The table below lists the minimum direct gap and volume per atom of 10 crystals that contain nitrogen, calculated with rev-vdW-DF2 in CP2K 2026.2. Values of the mean atomic mass come from the chemical formula alone and are not outputs of the calculations. It remains open, from calculations like these, whether each crystal can be made. Some of them exist only on paper.

| crystal | minimum direct gap (eV) | mean atomic mass (u) | volume per atom (Å³) |
|---|---|---|---|
| GaInN2 (R-3m) | 0.35 | 53.14 | 11.43 |
| AlGa2In3N6 (Cm) | 0.50 | 49.58 | 13.67 |
| YGa2N3 (Immm) | 0.72 | 45.06 | 11.59 |
| AgCSN (R3m) | 2.52 | 41.49 | 22.58 |
| CdCN2 (R-3m) | 2.25 | 38.11 | 13.54 |
| CaInH2N (P-6m2) | 0.55 | 34.18 | 19.77 |
| GeN2 (Pa-3) | 2.54 | 33.55 | 8.93 |
| InB3N4 (P-43m) | 3.43 | 25.41 | 8.21 |
| ScAlN2 (P3m1) | 3.20 | 24.99 | 12.44 |
| P3N5 (Imm2) | 3.09 | 20.37 | 9.43 |

At 3.43 eV, InB3N4 has the largest minimum direct gap in the table, and GaInN2, at 0.35 eV, has the smallest. In most cases, a crystal with a higher mean atomic mass than another has the smaller minimum direct gap of the two. Compared with CaInH2N, AgCSN has a higher mean atomic mass (41.49 u versus 34.18 u) but a larger minimum direct gap (2.52 eV versus 0.55 eV), contrary to the general pattern. Similarly, InB3N4 has a higher mean atomic mass than P3N5 (25.41 u and 20.37 u, respectively), whereas its minimum direct gap is larger, at 3.43 eV against 3.09 eV for P3N5. The minimum direct gap of CaInH2N is 0.55 eV, that of GeN2 is 2.54 eV, even though their mean atomic mass is nearly identical (34.18 u and 33.55 u). Taken as a group, the 3 crystals that contain gallium average 0.52 eV in minimum direct gap. The others average 2.51 eV.